**Young's modulus, Debye temperature and Poisson's ratio of crystals of space group Pm-3m**

The Young's modulus, Debye temperature and Poisson's ratio given below were computed for 7 crystals of space group Pm-3m at the SevenNet-0 level, with SevenNet used for all runs.

\begin{tabular}{lrrr}
\hline
crystal & Young's modulus (GPa) & elastic Debye temperature (K) & Poisson's ratio \\
\hline
Sr4Te3Se & 47.65 & 201 & 0.2666 \\
Sr3InO & 59.84 & 244 & 0.2906 \\
LaLu3S4 & 79.74 & 235 & 0.3657 \\
Ba3InO & 40.61 & 175 & 0.3390 \\
Ca3InO & 75.78 & 336 & 0.2549 \\
Ca3GeO & 83.23 & 380 & 0.2621 \\
Te & 18.41 & 105 & 0.4374 \\
\hline
\end{tabular}

Debye temperature and Poisson's ratio run roughly against each other: the crystals with a higher Debye temperature mostly have a lower Poisson's ratio. An exception is found for Sr3InO and Sr4Te3Se: Sr3InO has the higher Debye temperature of the two (244 K against 201 K), yet its Poisson's ratio is higher (0.2906 against 0.2666). The series Ca3InO 0.2549, Sr3InO 0.2906, Ba3InO 0.3390 differs only in one element, taken from successive rows of the same group. The Poisson's ratio rises steadily along it.